We begin with a table of 10 tellurium-doped crystals and their change in volume per atom and distance to the site's neighbours. The values come from calculations with PBE+D3(BJ), carried out in the unnamed code.

```
crystal     crystal structure                      defect  change in volume (%)  mean distance to neighbours (Å)
BiI                       P-1  Te-doped, cell of 32 atoms                  -1.3                           2.9949
SnPb2I6                 P-3m1  Te-doped, cell of 36 atoms                  -1.2                           3.1107
Sb4As3Br3                C2/m  Te-doped, cell of 30 atoms                  -0.5                           3.1516
KYI2F2                    R3m  Te-doped, cell of 24 atoms                  -0.1                           3.2075
Zr2Hf3Se10              P-3m1  Te-doped, cell of 45 atoms                   0.8                           2.8697
WMoSe2S2                 P3m1  Te-doped, cell of 48 atoms                   0.8                           2.6944
HfSn2SeS5                P3m1  Te-doped, cell of 36 atoms                   1.2                           2.8527
Ti2BrN2Cl                Pmm2  Te-doped, cell of 24 atoms                   1.7                           2.7761
VWSeS3                   P3m1  Te-doped, cell of 24 atoms                   1.7                           2.6735
WSeS                     C2/m  Te-doped, cell of 24 atoms                   1.7                           2.7109
```

The mean change in volume per atom is -0.9 % for the 3 crystals that contain iodine, and 1.1 % for those that do not. If we compare the change in volume per atom with the distance to the site's neighbours, we see a general tendency for a larger change in volume per atom to come with a smaller distance to the site's neighbours. An exception is Te-doped KYI2F2. Its change in volume per atom (-0.1 %) is larger than that of Te-doped BiI (-1.3 %), while its distance to the site's neighbours (3.2075 Å) is larger than that of Te-doped BiI (2.9949 Å).